For 9 crystals of space group P4/mmm we have calculated the bulk modulus and shear modulus with PBEsol, using GPAW, and the results are collected in the following table. The mean atomic mass in the table is not a result of the calculations but follows directly from the formula.

```json
[
  {"crystal": "KMg4As2P", "bulk modulus (GPa)": 28.9, "shear modulus (GPa)": 12.1, "mean atomic mass (u)": 39.64},
  {"crystal": "KNaH2", "bulk modulus (GPa)": 18.6, "shear modulus (GPa)": 14.2, "mean atomic mass (u)": 16.03},
  {"crystal": "Li6BiSb", "bulk modulus (GPa)": 32.2, "shear modulus (GPa)": 25.1, "mean atomic mass (u)": 46.55},
  {"crystal": "MgPd", "bulk modulus (GPa)": 107.0, "shear modulus (GPa)": 37.7, "mean atomic mass (u)": 65.36},
  {"crystal": "CsBe4P3", "bulk modulus (GPa)": 56.3, "shear modulus (GPa)": 43.8, "mean atomic mass (u)": 32.74},
  {"crystal": "ScAlIn2O6", "bulk modulus (GPa)": 165.8, "shear modulus (GPa)": 56.9, "mean atomic mass (u)": 39.76},
  {"crystal": "TiAl5Co", "bulk modulus (GPa)": 121.3, "shear modulus (GPa)": 79.5, "mean atomic mass (u)": 34.53},
  {"crystal": "TiRu2W", "bulk modulus (GPa)": 279.9, "shear modulus (GPa)": 113.3, "mean atomic mass (u)": 108.46},
  {"crystal": "NbCo2Rh", "bulk modulus (GPa)": 267.3, "shear modulus (GPa)": 149.8, "mean atomic mass (u)": 78.42}
]
```

The shear modulus is highest for NbCo2Rh, where it reaches 149.8 GPa, and lowest for KMg4As2P, where it comes to 12.1 GPa. The table suggests that the bulk modulus generally follows the shear modulus: crystals whose shear modulus is higher mostly have a bulk modulus that is higher too. The tendency does not hold for KNaH2 and KMg4As2P. With a higher shear modulus (14.2 GPa against 12.1 GPa), KNaH2 still has a lower bulk modulus (18.6 GPa against 28.9 GPa).